Calculations with PBE in VASP gave volume per atom and density for 14 crystals that contain niobium. The table collects the results. The column of mean atomic mass needs no calculation. The formula fixes it.

| crystal | volume per atom (Å³) | mean atomic mass (u) | density (g/cm³) |
|---|---|---|---|
| ZrNb2CN2 (P-3m1) | 11.401 | 52.8 | 7.70 |
| Zr3HfNb2C3N3 (P31m) | 11.945 | 59.7 | 8.29 |
| Nb2WMo2 (Fmm2) | 16.702 | 112.3 | 11.17 |
| Nb6AsP5 (C2) | 16.248 | 65.6 | 6.70 |
| NbSi7C8 (R3m) | 10.968 | 24.1 | 3.65 |
| TaNbTl6Se8 (P-43m) | 32.656 | 133.2 | 6.78 |
| HfNb2Pb3O9 (Cmmm) | 13.852 | 75.3 | 9.03 |
| TiTa2NbC4 (P2/m) | 11.001 | 68.8 | 10.39 |
| ZrNb3Si4 (Pmm2) | 16.441 | 60.3 | 6.09 |
| NbAl5C6 (C2/m) | 10.038 | 25.0 | 4.13 |
| Sr2ScNbO6 (Pmm2) | 13.730 | 40.9 | 4.95 |
| TiNbCr2N2 (P4mm) | 10.836 | 45.5 | 6.97 |
| TaNb2AsP2 (Cm) | 16.507 | 83.9 | 8.44 |
| LiNbWO6 (R3) | 12.151 | 42.2 | 5.77 |

Of the crystals in the table, TaNbTl6Se8 has the largest volume per atom, at 32.656 Å³. The smallest volume per atom belongs to NbAl5C6, at 10.038 Å³. The table shows a tendency. As the volume per atom grows, the mean atomic mass mostly grows as well.

The tendency fails for Sr2ScNbO6 and TiTa2NbC4. The volume per atom is 13.730 Å³ for Sr2ScNbO6 and 11.001 Å³ for TiTa2NbC4. The mean atomic mass is 40.9 u for Sr2ScNbO6 and 68.8 u for TiTa2NbC4, so that of Sr2ScNbO6 is lower. Compare Nb2WMo2 and ZrNb3Si4. Their volume per atom is almost equal: 16.702 Å³ and 16.441 Å³. Their mean atomic mass is not: 112.3 u and 60.3 u. In the table, 3 crystals contain tantalum. Their mean volume per atom is 20.055 Å³, against 13.119 Å³ for the rest.

PBE usually gives volumes slightly larger than measured. Densities therefore come out slightly too low.